**Mean nearest-neighbour distance and surface energy of films that contain hafnium**

Ran 9 films that contain hafnium in UPET with PET-OMat-S. The table lists the resulting mean nearest-neighbour distance and surface energy.

```
crystal,crystal structure,film,mean nearest-neighbour distance (Å),surface energy (J/m²)
HfCoNiSi2(100),P4/nmm,5.5 Å,2.327,2.252
ZrHfSi2(010),P2_1/c,13.8 Å,2.580,2.232
Hf4ZnAu(100),C2/m,5.7 Å,2.863,2.207
Zr3HfN4(100),Imm2,6.3 Å,2.136,1.900
HfC(001),rock salt,9.2 Å,2.274,1.740
Hf2NiPtSn2(11-20),R3m,8.7 Å,2.606,1.720
ScHfCo2(110),Heusler,4.4 Å,2.513,1.520
SrHf5(110),P2/m,5.6 Å,2.913,0.874
MgHf2IN3(110),P4/mmm,9.0 Å,2.263,0.449
```

The surface energy of HfCoNiSi2(100) is the highest here, 2.252 J/m². That of MgHf2IN3(110) is the lowest, 0.449 J/m². Checked mean nearest-neighbour distance against surface energy. No clear relation in this set. HfC(001) and MgHf2IN3(110) barely differ in mean nearest-neighbour distance (2.274 Å, 2.263 Å). In surface energy they are well apart (1.740 J/m², 0.449 J/m²).